# Calculated values of density and volume per atom across crystals of two elements

For 12 crystals of two elements, we calculated the density and volume per atom with PBE, using VASP 6.6.1, and the results are collected in the table below. The mean atomic mass in the table is not a calculated result, but follows directly from the chemical formula. The densities here are likely slightly too low, since PBE usually gives volumes slightly larger than measured.

```
crystal    structure  density (g/cm³)  volume per atom (Å³)  mean atomic mass (u)
ZnOs2    cubic Laves             15.4                  16.1                 148.6
Os3C2          Pm-3m             15.3                  12.9                 118.9
Hg2Se          P-3m1             10.3                  25.7                 160.1
SnSe            I4mm              5.9                  27.8                  98.8
Ti3H2         P4/mmm              4.0                  12.1                  29.1
TiAl              P1              3.8                  16.5                  37.4
Be3Se         I4/mmm              3.5                  12.6                  26.5
BP            P6_222              3.2                  10.8                  20.9
C3N            Fm-3m              3.0                   6.9                  12.5
NaCr       CsCl type              2.5                  25.0                  37.5
MgS      zinc blende              2.0                  23.1                  28.2
Li2O          I4/mmm              2.0                   8.2                  10.0
```

- The values of the volume per atom span from 6.9 Å³, found for C3N, to 27.8 Å³, found for SnSe.
- In general, the volume per atom is larger where the mean atomic mass is higher, although the trend is not strict.
- The trend does not hold for ZnOs2 and NaCr. Although the mean atomic mass of ZnOs2, 148.6 u, is higher than that of NaCr, 37.5 u, its volume per atom is smaller, at 16.1 Å³ against 25.0 Å³.